### Mean nearest-neighbour distance and density of states near the Fermi level of crystals of space group P4/nmm

Each row is one of 16 crystals of space group P4/nmm, and the columns give its mean nearest-neighbour distance and density of states near the Fermi level as calculated with rev-vdW-DF2 using CP2K.

```
crystal   mean nearest-neighbour distance (Å)  DOS within 0.2 eV of the Fermi level (states/eV per atom)
SrCu2Sb2                                2.813                                                       0.32
TiCu                                    2.597                                                       0.60
ZrSiTe                                  2.798                                                       0.21
TiGeSb                                  2.770                                                       0.47
NbGeSb                                  2.790                                                       0.30
PdMoGe                                  2.618                                                       0.64
TaMoN                                   2.185                                                       0.26
NaSrInHg                                3.349                                                       0.62
PdWGe                                   2.629                                                       0.63
TiAg                                    2.786                                                       0.60
TiAu                                    2.722                                                       0.52
TaSiP                                   2.555                                                       0.24
La2BiN                                  2.647                                                       0.15
ZrGeSb                                  2.881                                                       0.35
TaSiSb                                  2.719                                                       0.25
ZrS                                     2.622                                                       0.68
```

The largest mean nearest-neighbour distance in the table belongs to NaSrInHg (3.349 Å), the smallest to TaMoN (2.185 Å). Knowing the mean nearest-neighbour distance of a crystal here tells you little about its density of states near the Fermi level. Not every group series is steady: TiCu 2.597 Å, TiAg 2.786 Å, TiAu 2.722 Å. Here the mean nearest-neighbour distance neither rises nor falls all the way.